The following table contains the minimum direct gap and surface energy of 7 films with (001) faces. All values are calculated, using PBEsol in CP2K.

| crystal | crystal structure | film | minimum direct gap (eV) | surface energy (J/m²) |
|---|---|---|---|---|
| PbS(001) | rock salt | 18.0 Å | 0.911 | 0.272 |
| TaAlO4(001) | C2/m | 18.4 Å | 3.967 | 0.927 |
| Ba2PbO4(001) | I4/mmm | 13.3 Å | 1.584 | 0.605 |
| PdTe2(001) | Pa-3 | 6.6 Å | 0.399 | 0.352 |
| TiGe2O6(001) | C2/c | 5.2 Å | 2.825 | 1.130 |
| ScTaO4(001) | P2/c | 5.1 Å | 2.929 | 1.345 |
| NbInO4(001) | P2/c | 7.7 Å | 2.675 | 1.330 |

- The highest surface energy in the table belongs to ScTaO4(001), at 1.345 J/m². The lowest belongs to PbS(001), at 0.272 J/m².
- On the whole, the minimum direct gap is larger where the surface energy is higher, though the tendency is not strict.
- NbInO4(001) and TaAlO4(001) run against this tendency. NbInO4(001) has the higher surface energy of the two (1.330 J/m² against 0.927 J/m²), yet its minimum direct gap is smaller (2.675 eV against 3.967 eV).